Crystals of four elements: calculated band gaps

For 9 crystals of four elements I computed band gaps at the M06-HF level in VASP. The table gives the values. The geometries had been relaxed with HSE06 before I ran these calculations. The mean atomic mass is given by the formula and was not part of the calculations.

| crystal | structure | mean atomic mass (u) | band gap (eV) |
|---|---|---|---|
| NaSr2AuO4 | P4/mmm | 57 | 9.64 |
| Sr2CuAuO4 | C2/m | 62 | 9.01 |
| Sr2AgAuO4 | C2/m | 68 | 8.80 |
| Sc3AlGa4As8 | Pm | 65 | 5.89 |
| ZnCu2SiTe4 | I-42m | 91 | 5.80 |
| GaInAsP | Pmm2 | 73 | 5.67 |
| AlGaAsP | Pmm2 | 51 | 5.66 |
| AlGa4In3As8 | Pm | 78 | 5.36 |
| GaBAsP | Pmm2 | 47 | 5.04 |

The band gap and the mean atomic mass do not appear to be related in any clear way here. I find the largest band gap for NaSr2AuO4 (9.64 eV) and the smallest for GaBAsP (5.04 eV).